For each of 8 crystals that contain ruthenium, the elastic constant C13 and formation energy were calculated with PET-OMat-S, using UPET, and are entered in the table.

```
crystal     structure  C13 (GPa)  formation energy (eV/atom)
Ir3Ru4           R-3m      138.7                        0.01
CoRu2Mo         P-6m2      142.1                        0.12
NiCuRu4         P-3m1      122.5                        0.18
CoNiRu2Si8       P4mm      144.3                       -0.35
HfRu2N3         P-3m1      182.7                       -0.26
TaRhRu2        P4/mmm      208.9                       -0.32
Ir3RuSn4           R3      139.4                       -0.08
Co2NiRu          P3m1      121.3                        0.11
```

Where the elastic constant C13 is higher, the formation energy tends to be lower. The trend fails for CoRu2Mo and Ir3Ru4. Although the elastic constant C13 of CoRu2Mo is higher (142.1 GPa, against 138.7 GPa), its formation energy is higher, at 0.12 eV/atom against 0.01 eV/atom. NiCuRu4 has the highest formation energy, at 0.18 eV/atom. CoNiRu2Si8 has the lowest, at -0.35 eV/atom.